Calculated values of maximum gap near the Fermi level and maximum atomic spin moment for point defects in crystals that contain arsenic

This table holds calculated values, not measured ones: the maximum gap near the Fermi level and maximum atomic spin moment of 12 point defects in crystals that contain arsenic, obtained with PBE in VASP.

| crystal | crystal structure | defect | max. gap near the Fermi level (eV) | max. spin moment of an atom (μB) |
|---|---|---|---|---|
| Al2AsP | R3m | P interstitial, +1.2% biaxial strain in the (0001) plane, cell of 29 atoms | 0.662 | 0.14 |
| Al5As4P | R3m | Al vacancy (site 4 of 5), cell of 29 atoms | 0.800 | 0.12 |
| Li2BiAsO6 | R3 | Bi interstitial, cell of 41 atoms | 1.909 | 0.18 |
| Al5As3P2 | R3m | Al-on-P antisite (site 2 of 2), cell of 70 atoms | 0.528 | 0.15 |
| Fe2PbAs2H2O10 | C2/m | 25% Pt | 0.250 | 3.96 |
| CaAs2O6 | P-31m | Ge-doped, cell of 27 atoms | 3.285 | 0.08 |
| In4AsPO10 | P1 | In vacancy (site 4 of 4), cell of 31 atoms | 0.845 | 0.16 |
| NaMnAs | P4/nmm | Zn-doped, cell of 24 atoms | 0.346 | 3.65 |
| In3AsP2 | I-4m2 | In vacancy (next to 4 P), cell of 29 atoms | 0.204 | 0.07 |
| Al3As2P | Imm2 | P vacancy, cell of 29 atoms | 0.767 | 0.07 |
| KAs4ClO6 | P6/mmm | Ge-doped, cell of 36 atoms | 1.815 | 0.31 |
| Ga4In2As5P | Pm | Ti-doped, cell of 24 atoms | 0.306 | 0.69 |

If I take the 7 crystals that contain phosphorus, their maximum atomic spin moments average 0.20 μB. For the rest of the table the average is 1.64 μB. As far as this table goes, the maximum atomic spin moment does not follow the maximum gap near the Fermi level in any recognisable way.